For 10 crystals of space group Pnma that contain sulfur, the volume per atom, band gap and formation energy were calculated with PBE using VASP, and the results are given below.

```json
[
  {"crystal": "PbSnS3", "volume per atom (Å³)": 25.17, "band gap (eV)": 1.070, "formation energy (eV/atom)": -0.435},
  {"crystal": "HfPbS3", "volume per atom (Å³)": 24.84, "band gap (eV)": 1.476, "formation energy (eV/atom)": -1.161},
  {"crystal": "SrSnS3", "volume per atom (Å³)": 24.46, "band gap (eV)": 0.835, "formation energy (eV/atom)": -1.010},
  {"crystal": "PbAs2S4", "volume per atom (Å³)": 23.66, "band gap (eV)": 0.797, "formation energy (eV/atom)": -0.226},
  {"crystal": "CuSbS2", "volume per atom (Å³)": 21.29, "band gap (eV)": 0.777, "formation energy (eV/atom)": -0.249},
  {"crystal": "MnAsS", "volume per atom (Å³)": 20.94, "band gap (eV)": 0.000, "formation energy (eV/atom)": -0.280},
  {"crystal": "CuAsS", "volume per atom (Å³)": 19.96, "band gap (eV)": 0.000, "formation energy (eV/atom)": -0.179},
  {"crystal": "TaS", "volume per atom (Å³)": 15.90, "band gap (eV)": 0.000, "formation energy (eV/atom)": -0.693},
  {"crystal": "VS", "volume per atom (Å³)": 13.57, "band gap (eV)": 0.000, "formation energy (eV/atom)": -0.903},
  {"crystal": "FeS", "volume per atom (Å³)": 11.97, "band gap (eV)": 0.000, "formation energy (eV/atom)": -0.285}
]
```

In this table, volume per atom and band gap tend to rise together. PbSnS3 has a larger volume per atom than HfPbS3 (25.17 Å³ against 24.84 Å³), yet its band gap is smaller: 1.070 eV against 1.476 eV. PBE usually overestimates volumes slightly, so the resulting densities are slightly too low.